### Calculated density and volume per atom of crystals that contain nitrogen

The table lists the density and volume per atom of 8 crystals that contain nitrogen, calculated with r2SCAN in GPAW. Unlike the other columns, the mean atomic mass is fixed by the formula alone.

| crystal | density (g/cm³) | mean atomic mass (u) | volume per atom (Å³) |
|---|---|---|---|
| CuBiNF (P3m1) | 7.58 | 76.4 | 16.74 |
| Zr3HfCN3 (P3m1) | 8.62 | 63.3 | 12.19 |
| Nb2SiN (P4/mmm) | 6.81 | 57.0 | 13.90 |
| Y3InN4 (C2/m) | 6.43 | 54.7 | 14.13 |
| TaNb3V2N6 (P3m1) | 8.82 | 53.8 | 10.13 |
| Si3Sn3N8 (Pm) | 4.95 | 39.5 | 13.25 |
| Si3GeC2N8 (Pm) | 3.74 | 20.9 | 9.29 |
| ScAlBN3 (P-3m1) | 3.36 | 20.8 | 10.27 |

Crystals with a higher density mostly have a higher mean atomic mass as well. One exception is TaNb3V2N6 against CuBiNF: TaNb3V2N6 has the higher density (8.82 g/cm³ against 7.58 g/cm³), yet its mean atomic mass is lower (53.8 u against 76.4 u). The lower density of CuBiNF compared with TaNb3V2N6, despite heavier atoms, follows from a larger volume per atom: 16.74 Å³ against 10.13 Å³. Density is the ratio of mean atomic mass to volume per atom. The density is highest for TaNb3V2N6, at 8.82 g/cm³, and lowest for ScAlBN3, at 3.36 g/cm³.